Calculated distance to the site's neighbours and change in volume per atom for gallium-doped crystals

For 10 gallium-doped crystals I calculated the distance to the site's neighbours and change in volume per atom with PBE, using the unnamed plane-wave code, and collected the results below.

| crystal | crystal structure | defect | mean distance to neighbours (Å) | change in volume (%) |
|---|---|---|---|---|
| MoSiC2 | R3m | Ga-doped, cell of 28 atoms | 2.0718 | 1.394 |
| ZnCdTe2 | P3m1 | Ga-doped, cell of 36 atoms | 2.8241 | 1.190 |
| Sr3LaSi8 | R32 | Ga-doped, cell of 24 atoms | 2.4634 | 0.722 |
| Al3InO6 | R3 | Ga-doped, cell of 40 atoms | 2.0179 | 0.701 |
| Al4NiCuPt2 | Amm2 | Ga-doped, cell of 32 atoms | 2.8267 | 0.532 |
| SrPtAs | P6_3/mmc | Ga-doped, cell of 24 atoms | 2.4740 | 0.089 |
| Si3Ge5 | P3m1 | Ga-doped, cell of 72 atoms | 2.4346 | −0.001 |
| HgS | P6_3mc | Ga-doped, cell of 36 atoms | 2.3573 | −0.588 |
| AuPtSn2 | P-3m1 | Ga-doped, cell of 36 atoms | 2.7374 | −0.961 |
| Si7Sn | R3 | Ga-doped, cell of 32 atoms | 2.4644 | −1.417 |

Change in volume per atom and distance to the site's neighbours don't follow each other in any obvious way here. Ga-doped Al4NiCuPt2 has the largest distance to the site's neighbours in the table at 2.8267 Å, and Ga-doped Al3InO6 the smallest at 2.0179 Å. For the 3 crystals that contain platinum, the distance to the site's neighbours averages 2.6794 Å. The others average 2.3762 Å.